The table below lists the surface energy and density of states near the Fermi level of 10 films with (110) faces, calculated with PBEsol in FLEUR MaX-R8.1.

```
crystal	crystal structure	film	surface energy (J/m²)	DOS within 0.2 eV of the Fermi level (states/eV per atom)
PbBi(110)	P4/mmm	4.9 Å	0.337	0.464
MgAu(110)	CsCl type	4.6 Å	0.965	0.464
ZnCu(110)	CsCl type	8.2 Å	1.368	0.298
HfTiN2(110)	P4/mmm	10.9 Å	1.498	0.388
Al3Rh(110)	P4/mmm	6.0 Å	1.668	0.632
Ti(110)	fcc	18.6 Å	2.080	1.626
AlRu(110)	CsCl type	10.5 Å	2.559	0.928
BeCo2Si(110)	Heusler	7.5 Å	2.651	0.624
TaRe2(110)	I4/mmm	6.7 Å	3.047	0.958
Mo(110)	bcc	8.9 Å	3.183	0.936
```

As a rule, though not in every case, the density of states near the Fermi level is higher where the surface energy is higher. ZnCu(110) and PbBi(110) go against this tendency. ZnCu(110) has the higher surface energy (1.368 J/m² against 0.337 J/m²), yet its density of states near the Fermi level is lower (0.298 states/eV per atom against 0.464 states/eV per atom). At 3.183 J/m², the surface energy of Mo(110) is the highest in the set. At the other end, PbBi(110) has a surface energy of 0.337 J/m².